Using PBEsol as implemented in the unnamed plane-wave code, we computed the maximum shift of a host atom, maximum gap near the Fermi level and outward shift of the neighbours of 13 nitrogen vacancies. The table below summarizes these values.

| crystal | crystal structure | defect | max. shift of a host atom (Å) | max. gap near the Fermi level (eV) | mean outward shift of neighbours (Å) |
|---|---|---|---|---|---|
| Ge3Sn3N8 | C2 | N vacancy (site 2 of 4), cell of 27 atoms | 0.310 | 0.6 | −0.14 |
| AlGa3In2N6 | P3m1 | N vacancy (site 1 of 6), cell of 47 atoms | 0.288 | 0.7 | −0.04 |
| Sc4AlInN6 | C2/m | N vacancy (site 1 of 2), cell of 47 atoms | 0.248 | 0.6 | 0.07 |
| Al5In3N8 | Pm | N vacancy (site 2 of 8), cell of 31 atoms | 0.240 | 1.9 | −0.05 |
| AlGa3In4N8 | Cm | N vacancy (site 2 of 8), cell of 31 atoms | 0.237 | 1.2 | −0.12 |
| YAl6GaIn4N12 | P1 | N vacancy (site 2 of 12), cell of 23 atoms | 0.217 | 1.7 | −0.01 |
| Mg2SiSnN4 | Pc | N vacancy (site 1 of 4), cell of 31 atoms | 0.181 | 1.2 | 0.10 |
| Mg3ZnSi4N8 | P1 | N vacancy (site 4 of 8), cell of 31 atoms | 0.147 | 1.9 | 0.02 |
| Ga3In2N5 | R3m | N vacancy (site 5 of 5), cell of 29 atoms | 0.129 | 0.6 | 0.02 |
| Al2GaN3 | Cmc2_1 | N vacancy (site 2 of 3), cell of 47 atoms | 0.129 | 2.5 | −0.05 |
| GaN | wurtzite | N vacancy, +2% biaxial strain in the (0001) plane, cell of 35 atoms | 0.116 | 2.0 | −0.04 |
| Sc3AlN4 | C2/m | N vacancy (next to 1 Al and 5 Sc), cell of 31 atoms | 0.106 | 0.5 | 0.08 |
| AlIn3N4 | P3m1 | N vacancy (site 3 of 4), cell of 31 atoms | 0.104 | 0.9 | −0.08 |

Across these crystals, knowing the outward shift of the neighbours says little about the maximum gap near the Fermi level. The values of the maximum gap near the Fermi level span from 0.5 eV, found for the N vacancy in Sc3AlN4, to 2.5 eV, found for the N vacancy in Al2GaN3.